Band gaps of crystals that contain sodium

We calculated the band gaps of 15 crystals that contain sodium with revPBE in GPAW 26.7.0. The results are collected in the table below. Before these calculations, the structures had been relaxed with PBE, which is a different method. The mean atomic mass follows from the chemical formula alone, so it is not a calculated result.

```json
[
  {"crystal": "Na6SbPS8", "structure": "P-4", "mean atomic mass (u)": 34.20, "band gap (eV)": 1.843},
  {"crystal": "NaInF4", "structure": "R-3m", "mean atomic mass (u)": 35.63, "band gap (eV)": 4.134},
  {"crystal": "NaYZr2O6", "structure": "Amm2", "mean atomic mass (u)": 39.03, "band gap (eV)": 3.637},
  {"crystal": "Na3SbS4", "structure": "P-42_1c", "mean atomic mass (u)": 39.87, "band gap (eV)": 1.972},
  {"crystal": "NaYS2", "structure": "R-3m", "mean atomic mass (u)": 44.00, "band gap (eV)": 2.398},
  {"crystal": "NaCrSeS", "structure": "R3m", "mean atomic mass (u)": 46.50, "band gap (eV)": 0.993},
  {"crystal": "NaLaSn2O6", "structure": "I-42m", "mean atomic mass (u)": 49.53, "band gap (eV)": 1.790},
  {"crystal": "NaInPCl", "structure": "P-6m2", "mean atomic mass (u)": 51.06, "band gap (eV)": 0.000},
  {"crystal": "Na2TaBiO6", "structure": "P4/mmm", "mean atomic mass (u)": 53.19, "band gap (eV)": 0.000},
  {"crystal": "Na4Ag2SbAs", "structure": "Amm2", "mean atomic mass (u)": 63.05, "band gap (eV)": 0.700},
  {"crystal": "Na2AgSb", "structure": "Cmcm", "mean atomic mass (u)": 68.90, "band gap (eV)": 0.688},
  {"crystal": "Cs2NaAuCl6", "structure": "I4/mmm", "mean atomic mass (u)": 69.85, "band gap (eV)": 1.079},
  {"crystal": "NaCrTe2", "structure": "R-3m", "mean atomic mass (u)": 82.55, "band gap (eV)": 0.191},
  {"crystal": "NaLiHf4Cu2Se10", "structure": "Amm2", "mean atomic mass (u)": 92.26, "band gap (eV)": 0.534},
  {"crystal": "NaHf2CuSe5", "structure": "Cmcm", "mean atomic mass (u)": 93.15, "band gap (eV)": 0.583}
]
```

Crystals with a larger band gap mostly have a lower mean atomic mass. This is a tendency, not a strict rule. The tendency does not hold for Cs2NaAuCl6 and NaInPCl. For Cs2NaAuCl6, the band gap is 1.079 eV and the mean atomic mass is 69.85 u. For NaInPCl, they are 0.000 eV and 51.06 u. So Cs2NaAuCl6 has the larger band gap but the higher mean atomic mass.